These are calculated values, not measured ones: longitudinal speed of sound and Young's modulus for 10 crystals that contain sulfur, computed with PBE+D3(BJ) using VASP 6.6.1.

| crystal | structure | longitudinal speed of sound (km/s) | Young's modulus (GPa) |
|---|---|---|---|
| SnS2 | Fd-3m | 4.264 | 69.0 |
| GeS2 | I-42d | 3.790 | 41.2 |
| CuAgS | Cmcm | 3.417 | 47.0 |
| ZnHgS2 | P3m1 | 3.869 | 56.3 |
| SeS5 | P1 | 3.283 | 24.5 |
| Hg3SeS2 | C2 | 2.275 | 35.7 |
| MgS | zinc blende | 6.363 | 50.5 |
| In4SeS3 | P1 | 3.348 | 49.9 |
| SeS | C2 | 3.084 | 30.8 |
| MgHgS2 | P3m1 | 3.958 | 42.0 |

The Young's modulus ranges from 24.5 GPa for SeS5 up to 69.0 GPa for SnS2. There is a tendency for the Young's modulus to be higher where the longitudinal speed of sound is higher.

GeS2 has a higher longitudinal speed of sound than In4SeS3 (3.790 km/s vs. 3.348 km/s), yet the Young's modulus of GeS2 is lower: 41.2 GPa vs. 49.9 GPa. The 4 crystals that contain selenium have a mean Young's modulus of 35.2 GPa, against 51.0 GPa for the rest.